All values in the table were calculated with PBE in VASP and give the density, density of states near the Fermi level and volume per atom of 8 crystals of space group I4/mmm.

\begin{tabular}{lrrr}
\hline
crystal & density (g/cm³) & DOS within 0.2 eV of the Fermi level (states/eV per atom) & volume per atom (Å³) \\
\hline
Hf2CrN3 & 11.32 & 0.3 & 11.0 \\
Co & 8.86 & 1.3 & 11.0 \\
TmNi2B2C & 8.20 & 1.4 & 10.8 \\
BaPd2As2 & 7.57 & 0.5 & 21.9 \\
Zr2CrN3 & 6.72 & 0.3 & 11.4 \\
Co2PtSi6 & 6.39 & 0.3 & 13.9 \\
BaTiSb2 & 5.69 & 0.9 & 31.3 \\
TiAl2Co2 & 5.44 & 0.9 & 13.4 \\
\hline
\end{tabular}

The volume per atom is largest for BaTiSb2 (31.3 Å³) and smallest for TmNi2B2C (10.8 Å³). Where the volume per atom is larger, the density is mostly lower. Against this tendency, BaPd2As2 has a larger volume per atom than TiAl2Co2 (21.9 Å³ and 13.4 Å³) and still a higher density (7.57 g/cm³ and 5.44 g/cm³). BaPd2As2 has the larger volume per atom but also the heavier atoms, 100 u on average compared with 44 u for TiAl2Co2. This is why it is denser than TiAl2Co2. For Hf2CrN3 and TmNi2B2C, the volume per atom is almost the same (11.0 Å³, 10.8 Å³), while the density differs clearly (11.32 g/cm³, 8.20 g/cm³).